## Screening of fluorine-doped crystals that contain nitrogen by density of states near the Fermi level and substitution energy

The table below lists the density of states near the Fermi level and substitution energy of 11 fluorine-doped crystals that contain nitrogen, all calculated with PBEsol in VASP 6.6.1.

| crystal | crystal structure | defect | DOS within 0.4 eV of the Fermi level (states/eV per atom) | substitution energy (eV) |
|---|---|---|---|---|
| Zr4HfC2N3 | R3m | F-doped, cell of 30 atoms | 0.27 | -2.8 |
| TiMoCN | P3m1 | F-doped, cell of 32 atoms | 0.48 | -2.3 |
| Ti4C3N | Pm-3m | F-doped, cell of 32 atoms | 0.27 | -0.8 |
| ZrTiCN | R3m | F-doped, cell of 28 atoms | 0.30 | -0.8 |
| TiN | rock salt | F-doped, cell of 32 atoms | 0.40 | -0.2 |
| Zr2Ti2CN3 | R-3m | F-doped, cell of 32 atoms | 0.33 | -0.2 |
| Ti2BrN | P-6m2 | F-doped, −1% biaxial strain in the (0001) plane, cell of 36 atoms | 0.62 | 0.0 |
| ZrN | rock salt | F-doped, cell of 32 atoms | 0.33 | 0.4 |
| ZrHfN2 | P4/mmm | F-doped, +1% biaxial strain in the (001) plane, cell of 32 atoms | 0.32 | 0.7 |
| Re2N | P6_3/mmc | F-doped, cell of 24 atoms | 0.39 | 1.3 |
| NbN | NiAs type | F-doped, cell of 36 atoms | 0.26 | 2.1 |

In this table, the density of states near the Fermi level and the substitution energy show no clear relation to each other. Averaged over the 5 crystals that contain zirconium, the density of states near the Fermi level is 0.31 states/eV per atom. For the others it is 0.40 states/eV per atom.

The defects are neutral, and their energies refer to atoms exchanged with the pure elements.